Computed shear modulus and bulk modulus for crystals that contain phosphorus

Calculations with PET-OMAD-S in UPET provided the shear modulus and bulk modulus of 9 crystals that contain phosphorus, which are listed in the table below.

```
crystal	shear modulus (GPa)	bulk modulus (GPa)
Li2PbAsP (P4mm)	9.9	41.64
Ga3InBiSb2P (Cm)	22.9	49.28
AlGaIn4As5P (Cm)	28.9	59.67
In4B2Sb3P3 (P3m1)	28.0	65.07
Al3Ga3SbAs3P2 (Cm)	38.1	66.94
La4P3N (Pm-3m)	29.1	86.42
B4Sb3P (P-43m)	72.3	115.12
TaAsP (Pmmn)	88.2	150.91
NbRe2WP4 (Pmm2)	87.6	223.39
```

Of all entries, TaAsP shows the highest shear modulus and Li2PbAsP the lowest, with values of 88.2 GPa and 9.9 GPa. The table shows a tendency for the bulk modulus to be higher in crystals whose shear modulus is higher. The comparison of AlGaIn4As5P with In4B2Sb3P3 departs from the trend: the shear modulus is 28.9 GPa for AlGaIn4As5P and 28.0 GPa for In4B2Sb3P3, but the bulk modulus is 59.67 GPa and 65.07 GPa, so AlGaIn4As5P has the lower value. Averaged over the 3 crystals that contain indium, the shear modulus is 26.6 GPa. For the remaining crystals the mean is 54.2 GPa. Calculations such as these cannot establish that every crystal here can be made, and some of the crystals exist only on paper.